**Crystals of space group Pmm2 that contain tellurium: lattice parameter c, band gap and maximum zone-centre phonon frequency without LO shift**

For 6 crystals of space group Pmm2 that contain tellurium I calculated the lattice parameter c, band gap and maximum zone-centre phonon frequency without LO shift with LDA, using SIESTA, and collected the results below.

| crystal | c (Å) | band gap (eV) | max. phonon at Γ, no LO shift (cm⁻¹) |
|---|---|---|---|
| MgZnTeSe | 6.026 | 1.32 | 294 |
| WMo3Te8 | 6.064 | 0.58 | 290 |
| MgHgTeSe | 6.094 | 0.58 | 285 |
| MgCdTeSe | 6.147 | 1.27 | 278 |
| ZnHgTeSe | 6.117 | 0.00 | 202 |
| CdHgTeSe | 6.253 | 0.00 | 187 |

With only one element changing down its group, the band gap goes down step by step: MgZnTeSe 1.32 eV, MgCdTeSe 1.27 eV, MgHgTeSe 0.58 eV. There is a rough trend. A higher maximum zone-centre phonon frequency without LO shift usually comes with a larger band gap.

This does not hold for WMo3Te8 and MgCdTeSe, though: the maximum zone-centre phonon frequency without LO shift of WMo3Te8 is higher (290 cm⁻¹ compared with 278 cm⁻¹), yet its band gap is smaller than that of MgCdTeSe (0.58 eV compared with 1.27 eV). Averaged over the 3 crystals that contain mercury, the band gap is 0.19 eV. For the rest it is 1.06 eV.

One thing to remember: LDA tends to underestimate band gaps relative to measurement.